# Computed change in volume per atom and distance to the site's neighbours of point defects in crystals that contain tellurium

Here are 8 point defects in crystals that contain tellurium with their change in volume per atom and distance to the site's neighbours, calculated with PBE+D3 using CP2K.

```
crystal      crystal structure                      defect  change in volume (%)  mean distance to neighbours (Å)
In2Sb2Te5Se                 Cm                      20% Bi                  0.08                             3.13
Sb2Te3                    R-3m                    12.5% Mg                 −2.22                             3.02
ZnTe               zinc blende  Bi-doped, cell of 32 atoms                  0.40                             2.67
Cu5Sn2Te7                   C2                      20% In                  7.66                             2.85
Cs2TeCl6                 Fm-3m  Ba-doped, cell of 36 atoms                 −3.67                             3.55
BiSbTe2Se                  R3m   P-doped, cell of 35 atoms                 −1.47                             2.95
Te                      P3_221                    11.1% Sb                 −3.35                             3.04
BiSbTe2                   P3m1  Se-doped, cell of 36 atoms                 −0.93                             2.89
```

The largest distance to the site's neighbours belongs to Ba-doped Cs2TeCl6 (3.55 Å), while Bi-doped ZnTe has the smallest (2.67 Å). Crystals with a larger distance to the site's neighbours mostly have a smaller change in volume per atom, though not in every case. In2Sb2Te5Se with 20% Bi and Sb2Te3 with 12.5% Mg go the other way. The distance to the site's neighbours is 3.13 Å for In2Sb2Te5Se with 20% Bi and 3.02 Å for Sb2Te3 with 12.5% Mg, so larger for In2Sb2Te5Se with 20% Bi, but the change in volume per atom of In2Sb2Te5Se with 20% Bi is larger, 0.08 % against −2.22 %.